Volumes per atom of crystals of space group Pm

The table lists the volumes per atom of 11 crystals of space group Pm, calculated with PBEsol in GPAW. The formula, not the calculation, gives the mean atomic mass.

```
crystal      mean atomic mass (u)  volume per atom (Å³)
Zn3CdTe4                    102.4                  29.3
Sn2TeS                       99.3                  29.0
GeSn                         95.7                  28.5
Sn2Pb2SeS3                  103.4                  25.2
GeSnSe2                      87.3                  24.7
Ga3AlAs4                     67.0                  23.0
SiGe15                       69.8                  22.7
Ge4SeS3                      58.2                  19.9
Al4C2SO                      22.5                  14.3
Ni3RuSi2Ge2                  59.8                  12.9
ZrHf2CN2                     81.4                  11.8
```

Zn3CdTe4 has the largest volume per atom in the table (29.3 Å³), ZrHf2CN2 the smallest volume per atom (11.8 Å³). As a rule, the volume per atom is larger where the mean atomic mass is higher.

The tendency fails for ZrHf2CN2 compared with Ge4SeS3: mean atomic mass 81.4 u against 58.2 u, yet volume per atom 11.8 Å³ against 19.9 Å³, so its volume per atom is smaller despite its higher mean atomic mass. Another exception concerns Sn2Pb2SeS3, whose mean atomic mass of 103.4 u is higher than the 99.3 u of Sn2TeS, but whose volume per atom of 25.2 Å³ is smaller than the 29.0 Å³ of Sn2TeS. Averaged over the 4 crystals that contain tin, the volume per atom is 26.9 Å³. Over the others it is 19.1 Å³.